### Band gap and maximum atomic spin moment of crystals of three elements

The table lists band gap and maximum atomic spin moment for 8 crystals of three elements, calculated with rSCAN in GPAW 26.7.0. The crystal structures had been relaxed with r2SCAN before these calculations. The mean atomic mass column comes from the formula alone.

| crystal | structure | band gap (eV) | mean atomic mass (u) | max. spin moment of an atom (μB) |
|---|---|---|---|---|
| TiAlFe2 | Heusler | 0.000 | 46.63 | 0.79 |
| LaVO3 | R-3c | 0.000 | 47.57 | 1.76 |
| Fe3NiB2 | Cmcm | 0.000 | 41.31 | 2.55 |
| AlMo4S8 | F-43m | 0.000 | 51.33 | 0.21 |
| Mn2TeSe | P4/mmm | 0.702 | 79.11 | 4.27 |
| MnCdSe2 | Cm | 1.377 | 81.32 | 4.28 |
| MnCdTe2 | Cm | 1.627 | 105.64 | 4.27 |
| MnCdS2 | Cm | 1.729 | 57.87 | 4.25 |

A higher mean atomic mass tends to go with a larger maximum atomic spin moment, with some exceptions. AlMo4S8 is an exception: its mean atomic mass is higher than that of Fe3NiB2 (51.33 u against 41.31 u), yet its maximum atomic spin moment is smaller (0.21 μB against 2.55 μB). The maximum atomic spin moment ranges from 0.21 μB for AlMo4S8 to 4.28 μB for MnCdSe2. The series MnCdS2 4.25 μB, MnCdSe2 4.28 μB, MnCdTe2 4.27 μB changes one element down a group without a steady change in the maximum atomic spin moment. Mean maximum atomic spin moment: 4.27 μB for the 4 crystals that contain manganese, 1.33 μB for the rest.